## Calculated outward shift of the neighbours and maximum gap near the Fermi level of point defects in crystals that contain nitrogen

The following table contains calculated values of the outward shift of the neighbours and maximum gap near the Fermi level for 9 point defects in crystals that contain nitrogen. The calculations were performed in VASP 6.6.1 with PBE.

```
crystal     crystal structure                                                               defect  mean outward shift of neighbours (Å)  max. gap near the Fermi level (eV)
Si3GeSn2N8                 Pm                            N vacancy (site 7 of 8), cell of 27 atoms                                 0.750                                1.27
SiGe5N8                 F-43m                           Ge vacancy (4-fold site), cell of 27 atoms                                 0.234                                1.59
Ge2SiN4                  Imma                                  Ge-on-Si antisite, cell of 28 atoms                                 0.070                                2.29
ScGaN2                   R-3m  N vacancy, +1% biaxial strain in the (0001) plane, cell of 27 atoms                                 0.052                                0.89
Al4GaInN6                P3m1                            N vacancy (site 6 of 6), cell of 35 atoms                                -0.006                                1.17
Al2GaN3                    Cm                            N vacancy (site 6 of 6), cell of 23 atoms                                -0.032                                2.11
Sc4AlN5                  R-3m                    Al-on-Sc antisite (site 1 of 2), cell of 40 atoms                                -0.074                                0.29
AlGa2N3                  P3m1                            N vacancy (site 5 of 6), cell of 35 atoms                                -0.076                                2.29
SiGe3Sn2N8                 C2                    Si-on-Ge antisite (site 2 of 2), cell of 28 atoms                                -0.101                                1.09
```

Comparing maximum gap near the Fermi level with outward shift of the neighbours across the table does not reveal a consistent trend.